**Crystals that contain tungsten: density and elastic constant C11**

Below are the density and elastic constant C11 of 11 crystals that contain tungsten. All values were calculated at the PET-OMat-S level with UPET.

| crystal | structure | density (g/cm³) | C11 (GPa) |
|---|---|---|---|
| Al10NiW | P312 | 4.6 | 178.54 |
| Ti2Al12WMo | P4/mmm | 4.7 | 183.13 |
| Mg2WGeO6 | R3 | 5.7 | 213.62 |
| WO3 | P6/mmm | 6.1 | 362.22 |
| RuWO4 | P-42_1m | 8.5 | 324.96 |
| WSi2 | P6_222 | 9.8 | 395.89 |
| HfNb2WN2 | P4mm | 11.7 | 315.83 |
| NiWMo | P3m1 | 12.9 | 217.54 |
| WMoC | R3m | 12.9 | 437.51 |
| WMo | CsCl type | 14.5 | 474.50 |
| MgPt2W | P4/mmm | 15.8 | 330.06 |

As a rule, though not without exceptions, a higher elastic constant C11 goes together with a higher density in this table. An exception is WO3: its elastic constant C11 (362.22 GPa) is higher than that of NiWMo (217.54 GPa), yet its density (6.1 g/cm³) is lower than that of NiWMo (12.9 g/cm³). Al10NiW shows the lowest density (4.6 g/cm³), and MgPt2W the highest (15.8 g/cm³).